Change in volume per atom and density of states near the Fermi level of point defects in crystals that contain silicon

Below are the change in volume per atom and density of states near the Fermi level for 10 point defects in crystals that contain silicon. I computed every value with PBE in VASP 6.6.1.

```
crystal   crystal structure                      defect  change in volume (%)  DOS within 0.4 eV of the Fermi level (states/eV per atom)
IrRuSi4              P4/mmm  Fe-doped, cell of 24 atoms                 -1.84                                                       0.54
WSi2C3                 P3m1   N-doped, cell of 48 atoms                 -0.48                                                       0.31
Pd2SiGe              Pmn2_1                    12.5% Ga                 -0.25                                                       0.28
Si2GeC                 P3m1                    12.5% Ga                 -0.12                                                       0.17
Ta2Si                I4/mcm  Nb-doped, cell of 24 atoms                  0.06                                                       0.61
Si3GeC2              Cmc2_1   N-doped, cell of 24 atoms                  0.20                                                       0.20
LaCu2Si2             I4/mmm  Ge-doped, cell of 25 atoms                  0.67                                                       0.29
CoSi              CsCl type  Ru-doped, cell of 32 atoms                  1.36                                                       0.63
TiPtSi2              Pmn2_1                      25% Ge                  2.10                                                       0.44
W4Si7Ge                  Pm                    14.3% In                  5.74                                                       0.25
```

The change in volume per atom runs from -1.84 % for Fe-doped IrRuSi4 up to 5.74 % for W4Si7Ge with 14.3% In. I checked whether the density of states near the Fermi level tracks the change in volume per atom, and in this set it does not in any clear way.